## Calculated density and lattice parameter a of crystals of space group I-4m2 that contain bromine

For 6 crystals of space group I-4m2 that contain bromine, GPAW 26.7.0 calculations at the PBEsol level give the density and lattice parameter a shown below. The column of mean atomic mass follows directly from each formula.

| crystal | density (g/cm³) | mean atomic mass (u) | a (Å) |
|---|---|---|---|
| CsRbCuBr4 | 3.785 | 85.9 | 8.3661 |
| CsRbSnI4Br2 | 4.638 | 111.6 | 8.0658 |
| CsRbSnI2Br4 | 4.513 | 101.2 | 7.8432 |
| Ca4SbBr2N | 3.648 | 57.0 | 5.8025 |
| RbKCuBr4 | 3.292 | 72.5 | 7.9275 |
| RbNaCuBr4 | 3.289 | 70.2 | 7.4479 |

The lattice parameter a is mostly larger where the mean atomic mass is higher. CsRbSnI4Br2 and CsRbCuBr4 break the pattern. The mean atomic mass of CsRbSnI4Br2 is higher (111.6 u against 85.9 u), but its lattice parameter a is smaller (8.0658 Å against 8.3661 Å). The largest lattice parameter a belongs to CsRbCuBr4 (8.3661 Å), the smallest to Ca4SbBr2N (5.8025 Å).